For 9 sheets that contain hydrogen we computed the layer spacing and energy above the bulk at the MACE-MPA-0+D3(BJ) level in MACE. The results are given in the following table.

```
crystal,form,layer spacing (Å),energy above the bulk (J/m²)
SrH4O3,2 layers,5.8650,1.239
Li3AuH4O4,2 layers,5.3814,1.137
AlHO2,4 layers,5.9875,1.092
As3H5O10,2 layers,5.4618,0.583
CdH2O2,4 layers,4.6569,0.475
MgH2O2,2 layers,4.6850,0.468
ZnCdH4O4,2 layers,4.5944,0.418
CaH2O2,2 layers,4.7693,0.413
MgZnH4O4,2 layers,4.6161,0.388
```

The highest energy above the bulk in the table belongs to SrH4O3 (1.239 J/m²), and the lowest to MgZnH4O4 (0.388 J/m²). On the whole, the energy above the bulk goes up with the layer spacing: where the layer spacing is larger, the energy above the bulk is mostly higher too. For CaH2O2 against CdH2O2 it works the other way: the larger layer spacing belongs to CaH2O2 (4.7693 Å against 4.6569 Å), but the energy above the bulk of CaH2O2 is lower (0.413 J/m² against 0.475 J/m²).